Calculated density, lattice parameter c and volume per atom of crystals of the NiAs type

We calculate the density, lattice parameter c and volume per atom of 11 crystals of the NiAs type with HSE06, using the unnamed plane-wave code, and collect the values in the table below.

| crystal | density (g/cm³) | c (Å) | volume per atom (Å³) |
|---|---|---|---|
| MgS | 2.658 | 6.14 | 17.604 |
| AlP | 3.027 | 5.72 | 15.897 |
| AlAs | 4.699 | 5.94 | 18.004 |
| InSn | 6.674 | 6.34 | 29.050 |
| NiSn | 8.717 | 5.07 | 16.897 |
| PdTe | 9.082 | 5.72 | 21.393 |
| ThBi | 10.564 | 7.88 | 34.660 |
| InAu | 11.474 | 5.63 | 22.562 |
| PtSb | 12.767 | 5.53 | 20.605 |
| PtAs | 12.812 | 5.50 | 17.497 |
| HfN | 13.801 | 5.41 | 11.581 |

Crystals with a larger lattice parameter c mostly have a larger volume per atom as well. The tendency does not hold between MgS and InAu: the lattice parameter c is 6.14 Å for MgS and 5.63 Å for InAu, but the volume per atom is 17.604 Å³ for MgS and 22.562 Å³ for InAu, so MgS has the smaller volume per atom. Another exception involves AlP and PtSb. The lattice parameter c of AlP is larger than that of PtSb, at 5.72 Å versus 5.53 Å, but its volume per atom of 15.897 Å³ is smaller than the 20.605 Å³ of PtSb.